For 14 germanium vacancies in crystals that contain germanium, outward shift of the neighbours and maximum shift of a host atom were calculated with PET-OMAD-S using UPET and are tabulated below.

```
crystal     crystal structure                                                                               defect  mean outward shift of neighbours (Å)  max. shift of a host atom (Å)
Si3Ge7                    R3m                                           Ge vacancy (site 4 of 7), cell of 29 atoms                                 -0.42                           0.60
SiGe2                I4_1/amd                                                         Ge vacancy, cell of 29 atoms                                 -0.46                           0.58
Si3Ge                    Pmma                                                         Ge vacancy, cell of 31 atoms                                 -0.35                           0.57
Si2Ge                   P-3m1               Ge vacancy, −1.2% biaxial strain in the (0001) plane, cell of 53 atoms                                 -0.44                           0.52
Si3Ge7C4                  R3m                                           Ge vacancy (site 3 of 7), cell of 41 atoms                                  0.42                           0.51
SiGe4Sn                  Imm2                                           Ge vacancy (site 2 of 4), cell of 29 atoms                                 -0.40                           0.47
Si4Ge2SnC3               P3m1                                           Ge vacancy (3-fold site), cell of 29 atoms                                 -0.42                           0.46
Si3Ge3SnC                P3m1                                           Ge vacancy (site 2 of 3), cell of 31 atoms                                 -0.28                           0.28
W4Si5Ge3                   Cm                                           Ge vacancy (site 1 of 3), cell of 35 atoms                                 -0.05                           0.24
WSiGe                  P4/nmm                                                         Ge vacancy, cell of 23 atoms                                 -0.04                           0.18
PdPt3Si3Ge                 Pm                                                         Ge vacancy, cell of 31 atoms                                 -0.04                           0.16
Ta5Ge3                 I4/mcm                                           Ge vacancy (9-fold site), cell of 31 atoms                                 -0.07                           0.16
PdPtSiGe                   Pm                           Ge vacancy (next to 4 Pd, 2 Pt and 2 Si), cell of 31 atoms                                 -0.01                           0.09
LaRhGe3                  Fmm2  Ge vacancy (5-fold site), +1.2% biaxial strain in the (110) plane, cell of 24 atoms                                  0.08                           0.08
```

The Ge vacancy in Si3Ge7C4 has the largest outward shift of the neighbours (0.42 Å), the Ge vacancy in SiGe2 the smallest outward shift of the neighbours (-0.46 Å). On the whole, the maximum shift of a host atom is smaller where the outward shift of the neighbours is larger. The trend does not hold for the Ge vacancy in Si3Ge7C4 and the Ge vacancy in Ta5Ge3. The Ge vacancy in Si3Ge7C4 has the larger outward shift of the neighbours, 0.42 Å against -0.07 Å, but its maximum shift of a host atom is larger, 0.51 Å against 0.16 Å. Mean outward shift of the neighbours: -0.37 Å for the 3 crystals that contain tin, -0.13 Å for the rest.